### Computed elastic constant C33, elastic constant C44 and elastic constant C12 for a set of crystals that contain silver

I calculated the elastic constant C33, elastic constant C44 and elastic constant C12 of 17 crystals that contain silver with r2SCAN, using the unnamed code, and the values are collected below.

| crystal | structure | C33 (GPa) | C44 (GPa) | C12 (GPa) |
|---|---|---|---|---|
| NaAgTe | P4/nmm | 49.1 | 12.9 | 10 |
| AgInTe2 | P-4m2 | 54.1 | 19.1 | 24 |
| Ag2HgSiTe4 | I-42m | 55.7 | 20.0 | 38 |
| LiInAg6O4 | R-3m | 66.6 | 3.7 | 79 |
| AlGaAg2Se4 | I-4 | 67.7 | 21.0 | 51 |
| YMgAg | P-62m | 74.6 | 20.2 | 48 |
| CuAgSn | I4/mmm | 140.5 | 9.2 | 40 |
| AlCuAg2 | I-4m2 | 156.9 | 54.7 | 135 |
| YAgSi | P-62m | 169.3 | 71.3 | 51 |
| Al3Ag | I4/mmm | 176.1 | 18.8 | 63 |
| Al2CuAg | P3m1 | 200.3 | 34.1 | 86 |
| LiTaNbAgO6 | R3 | 221.4 | 39.9 | 67 |
| CuAgIrRu | P4mm | 236.6 | 102.0 | 103 |
| Ti3Co4Ag | R-3m | 285.2 | 45.5 | 157 |
| NiAgIr2 | P4/mmm | 288.6 | 110.3 | 214 |
| AgPt2Ru | P3m1 | 313.6 | 35.7 | 173 |
| GaAgO2 | R-3m | 449.3 | 13.5 | 95 |

GaAgO2 has the highest elastic constant C33 in the table (449.3 GPa), and NaAgTe has the lowest elastic constant C33 (49.1 GPa). As a tendency, I see a higher elastic constant C12 in the crystals whose elastic constant C33 is higher. Compared with AlCuAg2, LiTaNbAgO6 has a higher elastic constant C33 (221.4 GPa against 156.9 GPa) and still an elastic constant C12 that is lower (67 GPa against 135 GPa). For the 3 crystals that contain tellurium, the elastic constant C33 averages 53.0 GPa, while the others average 203.3 GPa.